Table of minimum direct gap and formation energy for crystals of space group Pmm2 that contain oxygen

We calculated the minimum direct gap and formation energy of 13 crystals of space group Pmm2 that contain oxygen with PBEsol in VASP 6.6.1. The table reports the results. The mean atomic mass is not a result of the calculations. It follows directly from the formula.

```
crystal     minimum direct gap (eV)  mean atomic mass (u)  formation energy (eV/atom)
VPb2BiO6                      1.064                    77                       -1.59
Nb2CuBiO6                     0.378                    55                       -1.87
Mg2ZnCdO4                     2.120                    36                       -1.96
SrMgHfPbO6                    1.865                    59                       -2.36
Cs2TaNbO6                     2.686                    64                       -2.60
NaLiTa2O6                     2.271                    49                       -2.71
ZrTiSi2O8                     3.089                    27                       -2.74
LiTi2AlO6                     3.197                    23                       -2.76
LiZr2AlO6                     2.372                    31                       -2.89
Hf2TiGeO8                     1.414                    50                       -2.90
LiHf2AlO6                     2.631                    49                       -2.96
SrMgHfTiO6                    2.742                    43                       -3.14
Sr2ScTaO6                     1.460                    50                       -3.24
```

Of all crystals in the table, LiTi2AlO6 has the largest minimum direct gap, at 3.197 eV. The smallest minimum direct gap belongs to Nb2CuBiO6, at 0.378 eV. Crystals with a larger minimum direct gap tend to have a lower mean atomic mass. Compare Cs2TaNbO6 with Mg2ZnCdO4. The minimum direct gap is 2.686 eV for Cs2TaNbO6 and 2.120 eV for Mg2ZnCdO4. The mean atomic mass, however, is 64 u for Cs2TaNbO6 and 36 u for Mg2ZnCdO4, so it is higher for Cs2TaNbO6. In the series LiTi2AlO6 3.197 eV, LiZr2AlO6 2.372 eV, LiHf2AlO6 2.631 eV, in which one element descends its group, the minimum direct gap rises at some steps and falls at others.